**Crystals of space group Pmc2_1: minimum direct gaps**

For 6 crystals of space group Pmc2_1, the table reports the minimum direct gaps. These are calculated values: SIESTA 5.4.2 was used with LDA throughout. Structural relaxation was done beforehand with PBEsol, and the values here were calculated on those structures. The mean atomic mass in the table is not a result of the calculations. It follows directly from the chemical formula.

| crystal | minimum direct gap (eV) | mean atomic mass (u) |
|---|---|---|
| TaVO5 | 1.34 | 44.56 |
| GaAlN2 | 3.16 | 31.18 |
| MgZnO2 | 2.13 | 30.42 |
| ScGaN2 | 2.58 | 35.67 |
| YGaN2 | 1.33 | 46.66 |
| GaInN2 | 0.60 | 53.14 |

Of all crystals in the table, GaAlN2 has the largest minimum direct gap (3.16 eV) and GaInN2 the smallest (0.60 eV). Crystals with a larger minimum direct gap mostly have a lower mean atomic mass, though not in every case. GaAlN2 and MgZnO2 go against this tendency. The minimum direct gap of GaAlN2 (3.16 eV) is larger than that of MgZnO2 (2.13 eV), yet its mean atomic mass (31.18 u) is higher than the mean atomic mass of MgZnO2 (30.42 u).